**Results for crystals that contain arsenic: band gaps**

For 12 crystals that contain arsenic, the table shows the band gaps. These were obtained from RPBE calculations in Elk. All structures had first been relaxed with PBE. The mean atomic mass is not a result of the calculations. It follows from the formula.

\begin{tabular}{lrrr}
\hline
crystal & structure & mean atomic mass (u) & band gap (eV) \\
\hline
Ga2SbAs & P-4m2 & 84.03 & 0.00 \\
NbAs2 & I4/mmm & 80.92 & 0.00 \\
Ru2SiAs & Heusler & 76.29 & 0.00 \\
GaInAs2 & R3m & 83.60 & 0.00 \\
GaAs & zinc blende & 72.32 & 0.27 \\
Ga4As3P & P-43m & 66.83 & 0.61 \\
Al2SbAs & P-4m2 & 62.66 & 0.78 \\
Ga2AsP & P3m1 & 61.34 & 0.82 \\
Ga2AsP & P-4m2 & 61.34 & 0.93 \\
BAs & zinc blende & 42.87 & 1.24 \\
Al4AsP3 & P-43m & 34.47 & 1.39 \\
AlAs & zinc blende & 50.95 & 1.59 \\
\hline
\end{tabular}

In most cases, a higher mean atomic mass goes with a smaller band gap. The tendency fails for AlAs and BAs. Of the two, AlAs has the higher mean atomic mass, with 50.95 u against 42.87 u. But the band gap of AlAs is larger: 1.59 eV against 1.24 eV.